**Computed volume per atom and lattice parameter c across crystals of space group I4_1/a that contain oxygen**

None of the values below were measured. The volume per atom and lattice parameter c of these 13 crystals of space group I4_1/a that contain oxygen were calculated with SevenNet-l3i5 in SevenNet 0.13.0.

```
crystal  volume per atom (Å³)  c (Å)
AuReO4                  15.24  11.03
BiVO4                   13.15  11.73
ZrSiO4                  10.16  10.64
TiSnO4                  11.09  10.86
ZrSnO4                  11.94  10.79
ZrGeO4                  10.85  10.72
AgReO4                  15.15  11.56
MgCu2O4                 10.01   9.43
CaSO4                   11.75  11.78
LuVO4                   11.58  11.04
GdNbO4                  13.23  11.29
ZrTiO4                  11.09  10.61
BiAsO4                  13.11  11.83
```

As a rule, volume per atom and lattice parameter c rise together in this table. AuReO4 and CaSO4 go against this tendency. AuReO4 has the larger volume per atom (15.24 Å³ against 11.75 Å³), yet its lattice parameter c is smaller than that of CaSO4: 11.03 Å compared with 11.78 Å. The lattice parameter c climbs steadily along ZrSiO4 10.64 Å, ZrGeO4 10.72 Å, ZrSnO4 10.79 Å, where one element is swapped for the next one down its group.